## Results for mean nearest-neighbour distance and density of crystals that contain gallium

The mean nearest-neighbour distance and density of 11 crystals that contain gallium have been calculated with PET-MAD-S 1.6, using UPET. The results are collected in the following table. It should be kept in mind that the mean atomic mass is given by the formula alone.

```
crystal	structure	mean nearest-neighbour distance (Å)	mean atomic mass (u)	density (g/cm³)
Ga4AsN3	P3m1	2.0085	49	6.00
Al2GaInSb4	Pm	2.6831	91	4.91
GaInO3	R-3	1.9843	47	6.94
Sc2GaN3	C2/m	2.1675	34	5.18
Al2GaB3N6	P31m	1.6473	20	3.99
Sc5GaN6	P2/m	2.2032	32	4.76
NbGa2	P6_222	2.6849	77	7.79
YSc3Ga3In2N9	P31m	2.1802	44	6.45
GaIn3SbP3	Pmm2	2.5129	79	4.99
Al2GaBAs4	P-42m	2.2685	54	4.43
Ga2Ag9Sn	P-3m1	2.8920	102	9.58
```

Crystals with a higher mean atomic mass tend to have a larger mean nearest-neighbour distance as well. Against the trend, a higher mean atomic mass is found for Ga4AsN3 than for Sc5GaN6 (49 u and 32 u), whereas the mean nearest-neighbour distance of Ga4AsN3 is smaller: 2.0085 Å, compared with 2.2032 Å. A further exception is found for GaInO3 and Sc2GaN3: the mean atomic mass of GaInO3 is higher (47 u against 34 u), yet its mean nearest-neighbour distance is smaller (1.9843 Å against 2.1675 Å).